### Crystals that contain vanadium: Poisson's ratio, mean nearest-neighbour distance and bulk modulus

We calculate the Poisson's ratio, mean nearest-neighbour distance and bulk modulus of 12 crystals that contain vanadium. We use SevenNet-0 and run the calculations in SevenNet. The table below shows the results.

```
crystal      structure  Poisson's ratio  mean nearest-neighbour distance (Å)  bulk modulus (GPa)
TiVO4             Cmcm            0.337                               1.8278                78.9
TaNbV2O10           P4            0.306                               1.7636                90.7
TaVBi2O8         I-4m2            0.382                               1.9057               123.5
ZrV2       cubic Laves            0.492                               2.7518               138.1
Lu2NbVO8           I-4            0.387                               1.9050               144.2
YVRu2           P4/mmm            0.409                               2.6875               169.6
CaV2O6           Fm-3m            0.293                               1.9660               187.2
VNiRu2Si2       Pmc2_1            0.397                               2.4434               195.1
HfTaVC2            R3m            0.368                               2.1639               237.6
Hf2Ti2VN5          R3m            0.352                               2.1631               256.6
VMo7N8            P3m1            0.336                               2.1094               349.4
VW7N8             P3m1            0.359                               2.1305               391.9
```

Crystals with a larger mean nearest-neighbour distance mostly have a higher Poisson's ratio as well. An exception is Hf2Ti2VN5 against Lu2NbVO8: Hf2Ti2VN5 has the larger mean nearest-neighbour distance of the two (2.1631 Å against 1.9050 Å), yet its Poisson's ratio of 0.352 is lower than that of Lu2NbVO8 (0.387). TaNbV2O10 shows the smallest mean nearest-neighbour distance, 1.7636 Å. ZrV2 shows the largest, 2.7518 Å.